Calculated formation energy and density of crystals of space group Pmm2

This table covers 17 crystals of space group Pmm2. The formation energy and density shown for each were computed with r2SCAN, and the runs were done in VASP 6.6.1.

| crystal | formation energy (eV/atom) | density (g/cm³) |
|---|---|---|
| TaPb2BiO6 | -1.863 | 8.8 |
| NbPb2SbO6 | -1.802 | 7.4 |
| HfTiNb2N4 | -1.599 | 9.2 |
| KScTeS | -1.491 | 2.7 |
| La2Pt2SiGe | -1.246 | 9.4 |
| Sc3AlIn2N6 | -1.226 | 5.8 |
| MgCdSeS | -1.160 | 4.0 |
| Mg2Cd2Te3S | -0.889 | 4.5 |
| Mg2Zn2Te3S | -0.885 | 4.4 |
| AlGaTeS2 | -0.873 | 3.7 |
| NbWCN | -0.762 | 11.8 |
| Mg2Hg2Te3S | -0.670 | 5.6 |
| Al3InP3N | -0.638 | 3.4 |
| SnPb3Se2S2 | -0.590 | 7.2 |
| Ga2In2Sb3As | -0.246 | 5.5 |
| NbAg5Sn2 | 0.155 | 9.5 |
| TaGeSnC | 0.539 | 8.2 |

We see no clear trend linking the formation energy to the density in this set. The formation energy spans from -1.863 eV/atom for TaPb2BiO6 to 0.539 eV/atom for TaGeSnC.